Calculated formation energy and volume per atom of crystals that contain boron

The formation energy and volume per atom of 16 crystals that contain boron were computed with PBE+U. VASP was used for all runs, and the table shows the results.

| crystal | formation energy (eV/atom) | volume per atom (Å³) |
|---|---|---|
| PrGdReB2 (Pnma) | -0.06 | 19.8 |
| Eu3ReB7 (Cmcm) | -0.10 | 12.9 |
| Gd3Ru6Sn2B2 (P-62m) | -0.16 | 18.3 |
| EuMoB3 (P2_1/m) | -0.33 | 12.0 |
| GdNi4B (P6/mmm) | -0.46 | 12.6 |
| Gd3WSiB6 (Cmcm) | -0.47 | 13.0 |
| Gd2Rh4IrB4 (Fmmm) | -0.71 | 13.9 |
| MnNi3B2O8 (Pmc2_1) | -1.95 | 9.6 |
| Mn3Cd3B4O12 (R3) | -2.25 | 12.8 |
| MnGaBO4 (Ccc2) | -2.41 | 12.7 |
| SrCoB3O7 (Cmme) | -2.69 | 9.4 |
| Eu2CdB2O6 (C2/m) | -2.82 | 12.9 |
| MnAlBO4 (Ccc2) | -2.84 | 12.2 |
| Sr2CrB2O7 (P-42_1m) | -2.85 | 12.1 |
| SrCrB3O7 (Cmme) | -2.92 | 9.4 |
| SrVB3O7 (Cmme) | -2.97 | 9.5 |

In general, a higher formation energy goes with a larger volume per atom. An exception to the trend: EuMoB3 has a higher formation energy than Eu2CdB2O6 (-0.33 eV/atom against -2.82 eV/atom), but a smaller volume per atom (12.0 Å³ against 12.9 Å³). The 5 crystals that contain gadolinium have a mean volume per atom of 15.5 Å³. The others have a mean of 11.4 Å³.